**Table of elastic constant C33, longitudinal speed of sound and mean nearest-neighbour distance for crystals that contain germanium**

The table lists the elastic constant C33, longitudinal speed of sound and mean nearest-neighbour distance of 7 crystals that contain germanium, calculated with PET-MAD-S 1.6 in UPET.

```
crystal          C33 (GPa)  longitudinal speed of sound (km/s)  mean nearest-neighbour distance (Å)
Zr3Ge3N8 (R-3m)      393.8                                7.23                               2.0499
MoGeC2 (R3m)         360.0                                6.80                               1.9951
NbGe2 (I4/mmm)       358.2                                6.18                               2.7785
Hf2GeN4 (I-42d)      323.8                                5.84                               1.9177
Si4Ge4SnC (R3m)      180.8                                5.61                               2.3230
Pd6Si2Ge (P-6)       165.8                                4.73                               2.4941
GeSn (P-3m1)          99.3                                3.76                               2.6412
```

The longitudinal speed of sound ranges from 3.76 km/s for GeSn to 7.23 km/s for Zr3Ge3N8. Every crystal holds the same rank in elastic constant C33 as in longitudinal speed of sound.